### The longitudinal speed of sound, volume per atom, Poisson's ratio and transverse speed of sound of crystals of space group Cmcm

The table covers 7 crystals of space group Cmcm. Its columns give the longitudinal speed of sound, volume per atom, Poisson's ratio and transverse speed of sound, as calculated with SevenNet-l3i5 in SevenNet.

\begin{tabular}{lrrrr}
\hline
crystal & longitudinal speed of sound (km/s) & volume per atom (Å³) & Poisson's ratio & transverse speed of sound (km/s) \\
\hline
MgGe2O5 & 7.395 & 11.062 & 0.30 & 3.9 \\
ZrSi & 6.007 & 17.841 & 0.27 & 3.4 \\
CaHf2O5 & 5.695 & 14.718 & 0.33 & 2.8 \\
Hf2ZnO5 & 5.388 & 13.650 & 0.34 & 2.6 \\
YAlGa & 4.500 & 20.928 & 0.36 & 2.1 \\
LaRe2SiC & 4.908 & 16.583 & 0.39 & 2.1 \\
LaTiGe2 & 4.322 & 22.078 & 0.35 & 2.1 \\
\hline
\end{tabular}

Crystals with a higher longitudinal speed of sound mostly have a smaller volume per atom. The tendency does not hold for ZrSi and Hf2ZnO5. The longitudinal speed of sound of ZrSi is higher: 6.007 km/s against 5.388 km/s. But its volume per atom is larger: 17.841 Å³ against 13.650 Å³. Of the crystals in the table, LaTiGe2 has the largest volume per atom, at 22.078 Å³. MgGe2O5 has the smallest, at 11.062 Å³. Averaged over the 3 crystals that contain oxygen, the volume per atom is 13.143 Å³. Averaged over the others, it is 19.358 Å³.